**Maximum atomic spin moment, mean nearest-neighbour distance and density of crystals that contain tungsten**

The maximum atomic spin moment, mean nearest-neighbour distance and density given here for 8 crystals that contain tungsten were obtained by calculation, with PBE as the method and VASP as the code. The mean atomic mass is not a calculated result. It follows directly from the chemical formula.

| crystal | structure | max. spin moment of an atom (μB) | mean atomic mass (u) | mean nearest-neighbour distance (Å) | density (g/cm³) |
|---|---|---|---|---|---|
| CoW3 | Cu3Au type | 0.4 | 152.6 | 2.7588 | 17.1 |
| Ta3Co2WMo3 | R3 | 1.4 | 125.8 | 2.6795 | 13.3 |
| CoNi3W8 | Pm-3m | 1.1 | 142.1 | 2.4844 | 14.8 |
| NaCrWS4 | P2/m | 2.4 | 55.3 | 2.4592 | 4.6 |
| TiV2WS8 | C2/m | 0.5 | 49.2 | 2.3384 | 4.4 |
| HfCrWC3 | P3m1 | 2.0 | 75.1 | 2.1641 | 11.8 |
| VWO4 | Pmn2_1 | 1.5 | 49.8 | 1.9373 | 7.6 |
| FeWO4 | P2/c | 3.6 | 50.6 | 1.9076 | 7.5 |

Looking at the maximum atomic spin moment column, FeWO4 stands at the top with 3.6 μB, whereas CoW3, at 0.4 μB, has the smallest maximum atomic spin moment of the table. For most pairs of crystals in the table, the one whose mean nearest-neighbour distance is larger has the smaller maximum atomic spin moment. One exception is Ta3Co2WMo3 compared with TiV2WS8. Although the mean nearest-neighbour distance of Ta3Co2WMo3 is larger, at 2.6795 Å against 2.3384 Å, its maximum atomic spin moment of 1.4 μB is larger than the 0.5 μB of TiV2WS8. The comparison of CoNi3W8 with NaCrWS4 shows that nearly equal mean nearest-neighbour distance (2.4844 Å against 2.4592 Å) can come with a clearly different maximum atomic spin moment (1.1 μB against 2.4 μB). The 3 crystals that contain cobalt have a mean maximum atomic spin moment of 1.0 μB, while the remaining crystals average 2.0 μB.